## Results for crystals that contain lutetium: mean nearest-neighbour distance and band gap

The table below lists the mean nearest-neighbour distance and band gap of 13 crystals that contain lutetium, all calculated with PBEsol in CP2K 2026.2.

```
crystal                mean nearest-neighbour distance (Å)  band gap (eV)
LuScTi2O7 (C2/m)                                     1.883            3.6
LuNbO4 (P2/c)                                        1.964            3.3
LuAl2BiO6 (R3)                                       1.979            2.6
LuGaO3 (P6_3/mmc)                                    1.994            2.2
LuGaO3 (C2/m)                                        2.000            3.0
LuYCl2F4 (I4/mmm)                                    2.241            5.4
Lu2Ge2O5 (P-3m1)                                     2.261            0.6
LuYCl5F (I4mm)                                       2.404            3.7
LuScSe3 (R-3c)                                       2.597            0.8
LuNiSb (half-Heusler)                                2.692            0.2
LuRu (CsCl type)                                     2.846            0.0
LuAl2 (cubic Laves)                                  2.874            0.0
LuPd2Pb (Heusler)                                    2.925            0.0
```

The mean nearest-neighbour distance ranges from 1.883 Å for LuScTi2O7 to 2.925 Å for LuPd2Pb. As a rule, though not a strict one, the band gap decreases as the mean nearest-neighbour distance increases.

One exception is given by LuYCl5F and LuAl2BiO6: the mean nearest-neighbour distance is larger for LuYCl5F (2.404 Å) than for LuAl2BiO6 (1.979 Å), while the band gap is larger for LuYCl5F (3.7 eV) than for LuAl2BiO6 (2.6 eV). LuYCl2F4 (2.241 Å) and Lu2Ge2O5 (2.261 Å) match closely in mean nearest-neighbour distance. Their band gap, however, is 5.4 eV and 0.6 eV, respectively.